The table below lists layer spacing, mean nearest-neighbour distance and energy above the bulk for 14 sheets that contain germanium, calculated with LDA in CP2K.

| crystal | form | layer spacing (Å) | mean nearest-neighbour distance (Å) | energy above the bulk (J/m²) |
|---|---|---|---|---|
| Ge3Sb2O9 | 2 layers | 4.681 | 1.7598 | 0.804 |
| GeC | 4 layers | 3.509 | 1.8303 | 0.205 |
| GePbTeC | 2 layers | 8.932 | 2.2412 | 0.396 |
| GeAsSe | 2 layers | 5.690 | 2.3743 | 0.263 |
| GeSeS | 3 layers | 5.782 | 2.4505 | 0.228 |
| GeSnSe2S2 | 2 layers | 5.847 | 2.4955 | 0.193 |
| CrGeTe3 | 2 layers | 6.675 | 2.5649 | 0.215 |
| GaTlGe2Te2 | 2 layers | 11.795 | 2.5720 | 0.177 |
| GeTe | 2 layers | 6.697 | 2.7406 | 0.137 |
| GeSb2Se4 | 2 layers | 12.647 | 2.7498 | 0.378 |
| GeBi2Te2S2 | 2 layers | 12.902 | 2.8428 | 0.330 |
| GeSb2Te4 | 2 layers | 13.590 | 2.9493 | 0.362 |
| LaYGeI2 | 2 layers | 10.502 | 3.0207 | 0.132 |
| GeBi2I2 | 2 layers | 10.316 | 3.0287 | 0.159 |

Of all entries, GeSb2Te4 shows the largest layer spacing and GeC the smallest: 13.590 Å against 3.509 Å. In most pairs of crystals, the one with the larger mean nearest-neighbour distance also has the larger layer spacing. Compare GeSnSe2S2 and GePbTeC: GeSnSe2S2 has the larger mean nearest-neighbour distance (2.4955 Å, 2.2412 Å), yet its layer spacing of 5.847 Å is smaller than that of GePbTeC, 8.932 Å. GeTe (mean nearest-neighbour distance 2.7406 Å, layer spacing 6.697 Å) and GeSb2Se4 (mean nearest-neighbour distance 2.7498 Å, layer spacing 12.647 Å) match closely in mean nearest-neighbour distance but not in layer spacing.